### Values of minimum direct gap and effective electron mass for crystals of three elements

This table lists the minimum direct gap and effective electron mass of 11 crystals of three elements, calculated with PBE+D3 in CP2K. All geometries were relaxed with PBE+D3(BJ) first, and the values here were calculated on those.

```
crystal          minimum direct gap (eV)  electron mass (mₑ)
ZnI2O6 (P3)                        2.787                0.76
Hg2GeO4 (Fddd)                     0.907                0.44
GaIn3Se4 (Pm)                      0.330                0.07
GaInSe2 (R3m)                      0.318                0.07
In6Se5S (Cm)                       0.323                0.07
Mg2Br3Cl (P2/m)                    4.552                0.30
GaAgBr4 (C2/m)                     1.217                0.35
Na2SO4 (Fddd)                      5.208                0.53
ZnCdBr4 (C2/m)                     2.994                0.26
Ga3InSe4 (Cm)                      0.529                0.09
Au2SO4 (Fddd)                      1.210                0.79
```

Na2SO4 comes out on top for minimum direct gap with 5.208 eV, while GaInSe2 sits at the bottom with 0.318 eV. In most cases, the crystals with a larger minimum direct gap also show a larger effective electron mass. Mg2Br3Cl and Au2SO4 go against the trend. With 4.552 eV against 1.210 eV, Mg2Br3Cl has the larger minimum direct gap, yet its effective electron mass of 0.30 mₑ is smaller than the 0.79 mₑ of Au2SO4. The same happens with ZnCdBr4 and Hg2GeO4: ZnCdBr4 has the larger minimum direct gap, 2.994 eV versus 0.907 eV, while its effective electron mass is smaller, 0.26 mₑ versus 0.44 mₑ. Although the minimum direct gap of GaAgBr4 (1.217 eV) is close to that of Au2SO4 (1.210 eV), the effective electron mass is quite different: 0.35 mₑ for GaAgBr4 and 0.79 mₑ for Au2SO4. The mean minimum direct gap is 0.375 eV across the 4 crystals that contain indium, compared with 2.696 eV across the others.